**Volumes per atom computed for crystals of four elements**

The table lists volumes per atom for 15 crystals of four elements, calculated with PBE+D3(BJ) in GPAW. Mean atomic mass comes from the formula, not from the calculations.

```
crystal              volume per atom (Å³)  mean atomic mass (u)
CrWAs2Cl2 (P-6m2)                   17.08                 76.10
Ta2PdBr3N3 (Cm)                     18.28                 83.34
NbWSe3S (Cm)                        19.60                 90.95
HfTiBr2N2 (Pmm2)                    19.60                 69.03
Mo2Sn2SeS7 (P3m1)                   19.76                 61.06
SrZrBr2O2 (P4mm)                    20.19                 61.77
TaNbSe3S (P3m1)                     20.20                 90.47
MoSnSeS3 (P3m1)                     20.43                 64.97
ZrPtSe2S2 (C2/m)                    20.92                 84.73
Zr4HfSe5S5 (P3m1)                   22.93                 73.24
ZrSn2Se3S3 (P3m1)                   23.43                 73.53
ZrSn3Se3S5 (P1)                     23.54                 70.38
Zr2Hf3Te4Se6 (P3m1)                 25.90                113.48
K2Na3CuSb2 (R3m)                    28.33                 56.78
Bi2Sb2Te3Se3 (Cm)                   29.18                128.12
```

The volume per atom is largest for Bi2Sb2Te3Se3 at 29.18 Å³ and smallest for CrWAs2Cl2 at 17.08 Å³. Knowing the volume per atom of an entry says little about its mean atomic mass in this table. Mean volume per atom: 19.36 Å³ for the 3 entries that contain bromine, 22.61 Å³ for the rest.

The calculations leave open whether all of these crystals can be made. A few exist only on paper.